We calculated the defect formation energy and outward shift of the neighbours of 13 point defects in crystals that contain nitrogen with r2SCAN+rVV10. The calculations used the unnamed code. The table gives the results.

| crystal | crystal structure | defect | defect formation energy (eV) | mean outward shift of neighbours (Å) |
|---|---|---|---|---|
| Zr2TiSnN4Cl4 | Fmm2 | Ti-on-Zr antisite, cell of 36 atoms | 0.73 | -0.05 |
| AlGa6P4N3 | R3m | Al-on-Ga antisite (site 2 of 6), cell of 42 atoms | -0.36 | 0.00 |
| AlIn3P3N | Amm2 | In vacancy (next to 2 N and 2 P), cell of 31 atoms | 4.63 | 0.21 |
| Sc3Al3GaIn4BN12 | P3 | N vacancy (site 1 of 8), cell of 23 atoms | 4.34 | 0.50 |
| ZrHfN2 | P4/mmm | N vacancy (next to 4 Hf and 2 Zr), +1% biaxial strain in the (001) plane, cell of 31 atoms | 3.55 | -0.02 |
| AlIn3N4 | P-43m | Al-on-In antisite, cell of 32 atoms | -2.67 | -0.21 |
| Mg6Zn2BN | P4/mmm | Zn vacancy, cell of 39 atoms | 0.21 | 0.11 |
| Ta5NbN6 | Pm | Nb-on-Ta antisite (site 3 of 5), cell of 24 atoms | 0.01 | 0.01 |
| Y3Sc4N7 | C2/m | Y vacancy (site 1 of 2), cell of 41 atoms | 9.21 | 0.15 |
| ScAlN2 | P4/mmm | Sc vacancy, cell of 63 atoms | 9.70 | 0.04 |
| Mg3BN3 | P4/mmm | B vacancy, cell of 55 atoms | 5.31 | 0.28 |
| Al3Ga5N8 | P3m1 | Al-on-Ga antisite (site 5 of 5), cell of 48 atoms | -1.95 | -0.05 |
| Zr4HfC2N3 | R3m | Zr vacancy (site 1 of 4), cell of 29 atoms | 5.42 | 0.11 |

In most cases, a larger outward shift of the neighbours goes with a higher defect formation energy. Compare the N vacancy in Sc3Al3GaIn4BN12 with the Sc vacancy in ScAlN2. The outward shift of the neighbours of the N vacancy in Sc3Al3GaIn4BN12 is larger, at 0.50 Å against 0.04 Å. But its defect formation energy is lower, at 4.34 eV against 9.70 eV.

The defect formation energy is highest for the Sc vacancy in ScAlN2, at 9.70 eV, and lowest for the Al-on-In antisite in AlIn3N4, at -2.67 eV. On average, the defect formation energy is 7.75 eV for the 3 crystals that contain scandium. For the rest, it is 1.49 eV. Defect energies are for neutral defects, with atoms exchanged with the pure elements.